The following table holds calculated density of states near the Fermi level, Fermi velocity and volume per atom for 12 crystals of two elements. We run all calculations with PBEsol in VASP 6.6.1.

| crystal | structure | DOS within 0.2 eV of the Fermi level (states/eV per atom) | mean Fermi velocity (×10⁵ m/s) | volume per atom (Å³) |
|---|---|---|---|---|
| RhMo2 | fluorite | 1.12 | 3.738 | 17.278 |
| Ba2N | R-3m | 0.67 | 2.785 | 33.206 |
| CoW2 | fluorite | 1.42 | 3.688 | 15.449 |
| MnAu | P4/nmm | 0.82 | 3.397 | 15.379 |
| Mg2Cd | antifluorite | 0.49 | 9.442 | 24.626 |
| HfO | rock salt | 0.46 | 7.566 | 11.446 |
| NbRu | R-3m | 1.24 | 4.334 | 15.433 |
| AgRu3 | Cmmm | 1.34 | 3.530 | 14.014 |
| CdAu3 | Cu3Au type | 0.31 | 11.807 | 17.535 |
| ScZn2 | I4/mmm | 0.74 | 4.406 | 16.409 |
| WC | Cmcm | 0.42 | 7.126 | 11.015 |
| CdCu | Fd-3m | 0.26 | 13.604 | 15.642 |

As a rule, where the density of states near the Fermi level is higher, the Fermi velocity is lower. The tendency does not hold for NbRu and Ba2N. With 1.24 states/eV per atom against 0.67 states/eV per atom, NbRu has the higher density of states near the Fermi level, yet its Fermi velocity (4.334 ×10⁵ m/s) is higher than that of Ba2N (2.785 ×10⁵ m/s). CdCu shows the highest Fermi velocity in the table, at 13.604 ×10⁵ m/s, while Ba2N has the lowest, at 2.785 ×10⁵ m/s.